This table holds the density and volume per atom for 11 crystals of space group R-3m. None of it is measured: the numbers were computed with PBE, using VASP 6.6.1. We list the mean atomic mass for reference only, since it comes from the formula and not from the calculations.

```
crystal  mean atomic mass (u)  density (g/cm³)  volume per atom (Å³)
NaB6                       13              2.8                  7.52
Si2N                       23              3.3                 11.61
Zn2BeO3                    31              5.2                 10.00
NaAs3H4                    31              3.7                 14.12
Al3S4I                     42              3.2                 21.70
NiSi                       43              6.2                 11.56
Sc                         45              3.0                 24.65
Sn3P4                      69              4.5                 25.43
Cu2Mo                      74              9.5                 13.05
Ag2BrCl                    83              5.9                 23.48
MoTe2                     117              6.1                 31.61
```

No crystal in the table has a volume per atom above that of MoTe2 (31.61 Å³) or below that of NaB6 (7.52 Å³). Where the volume per atom is larger, the mean atomic mass is usually higher too. For NaAs3H4 and NiSi the rule breaks down. The volume per atom is 14.12 Å³ for NaAs3H4 and 11.56 Å³ for NiSi, while the mean atomic mass is 31 u for NaAs3H4 and 43 u for NiSi, so the mean atomic mass of NaAs3H4 is lower.